Table of crystals that contain indium with their density and volume per atom

For 15 crystals that contain indium, the table gives the density and volume per atom that PBE calculations in VASP 6.6.1 yield. The mean atomic mass in the table follows from the formula rather than from the calculations.

```
crystal            structure  density (g/cm³)  volume per atom (Å³)  mean atomic mass (u)
ZrIn2PbO6                R32             7.37                14.052                 62.41
NbV2In                  Ama2             7.69                16.722                 77.40
AlIn2Sb2N               C2/m             5.64                25.215                 85.69
InBiSb2Te4Se2             Pm             6.17                33.262                123.57
ScIn3O6                   Cm             6.01                13.414                 48.54
LiInF2                P4/mmm             3.87                17.138                 39.94
AlIn3Sb4                  Pm             5.11                34.846                107.31
Y2Sc4AlGa3In2N12          C2             5.82                11.783                 41.31
In4SbAsP2              I-42m             5.04                29.565                 89.74
InNi3             Cu3Au type             9.20                13.125                 72.72
AlGa6InN8              P-42m             5.76                12.103                 42.01
HfInFe2Sb               I4mm             9.23                18.951                105.35
Al2In2Sb3As              R3m             4.76                31.553                 90.48
Al8In3Pb               P-3m1             5.04                21.074                 63.96
GaIn3Sb3As              Pmm2             5.36                33.096                106.80
```

The smallest volume per atom belongs to Y2Sc4AlGa3In2N12 (11.783 Å³), the largest volume per atom to AlIn3Sb4 (34.846 Å³). As a rule, the volume per atom is larger where the mean atomic mass is higher. The tendency does not hold for InNi3 and LiInF2. Although InNi3 has a higher mean atomic mass (72.72 u against 39.94 u), its volume per atom is smaller than that of LiInF2 (13.125 Å³ against 17.138 Å³). A similar mean atomic mass, 105.35 u for HfInFe2Sb and 106.80 u for GaIn3Sb3As, does not bring a similar volume per atom. The values are 18.951 Å³ and 33.096 Å³. The mean volume per atom is 29.498 Å³ among the 7 crystals that contain antimony, compared with 14.926 Å³ among the others.